The table below lists the change in volume per atom and distance to the site's neighbours of 7 boron-doped crystals, all calculated with GFN1-xTB in tblite.

| crystal | crystal structure | defect | change in volume (%) | mean distance to neighbours (Å) |
|---|---|---|---|---|
| SiGe | Cm | B-doped, cell of 24 atoms | −3.9 | 2.1733 |
| SiGe5Sn2 | P3m1 | B-doped, cell of 32 atoms | −3.6 | 2.2544 |
| Ge | diamond | B-doped, cell of 54 atoms | −2.0 | 2.2470 |
| Ge3C | P3m1 | B-doped, cell of 36 atoms | −0.1 | 2.2220 |
| C | I4_1/amd | B-doped, −1% biaxial strain in the (001) plane, cell of 32 atoms | 0.6 | 1.5820 |
| Si3Ge2C | P3m1 | B-doped, +2.25% biaxial strain in the (0001) plane, cell of 24 atoms | 1.2 | 2.0306 |
| Si7SnC8 | Cm | B-doped, cell of 32 atoms | 1.3 | 2.0212 |

Of all the crystals listed, B-doped SiGe5Sn2 has the largest distance to the site's neighbours (2.2544 Å) and B-doped C the smallest (1.5820 Å). The distance to the site's neighbours and the change in volume per atom broadly move in opposite directions: a larger distance to the site's neighbours usually comes with a smaller change in volume per atom. B-doped Ge and B-doped SiGe run against this tendency. Although the distance to the site's neighbours of B-doped Ge is larger, 2.2470 Å as against 2.1733 Å, its change in volume per atom (−2.0 %) is larger than that of B-doped SiGe (−3.9 %).